### Entropy at 298 K, longitudinal speed of sound, mean nearest-neighbour distance and Debye temperature: crystals that contain gallium

Below are 6 crystals that contain gallium, each with its entropy at 298 K, longitudinal speed of sound, mean nearest-neighbour distance and Debye temperature as calculated with PET-OMAD-S in UPET 0.3.1.

```
crystal	structure	entropy at 298 K (J/(K·mol of atoms))	longitudinal speed of sound (km/s)	mean nearest-neighbour distance (Å)	elastic Debye temperature (K)
GaHO2	Pmn2_1	12.5	7.30	1.3803	717.05
GaB3P4	P-43m	14.6	8.70	2.0401	725.65
TiGaN2	P4/mmm	17.0	8.60	2.0928	775.47
Ga4P3N	P-43m	24.6	6.10	2.1514	444.88
AlGaCu2Se4	I-4	35.6	4.47	2.3951	272.46
Li3Ga2	R-3m	27.6	4.67	2.6428	388.93
```

The entropy at 298 K ranges from 12.5 J/(K·mol of atoms) for GaHO2 up to 35.6 J/(K·mol of atoms) for AlGaCu2Se4. Crystals with a larger mean nearest-neighbour distance mostly have a higher entropy at 298 K too. Li3Ga2 and AlGaCu2Se4 go against this. Li3Ga2 has the larger mean nearest-neighbour distance, 2.6428 Å to 2.3951 Å, while its entropy at 298 K of 27.6 J/(K·mol of atoms) is lower than the 35.6 J/(K·mol of atoms) of AlGaCu2Se4.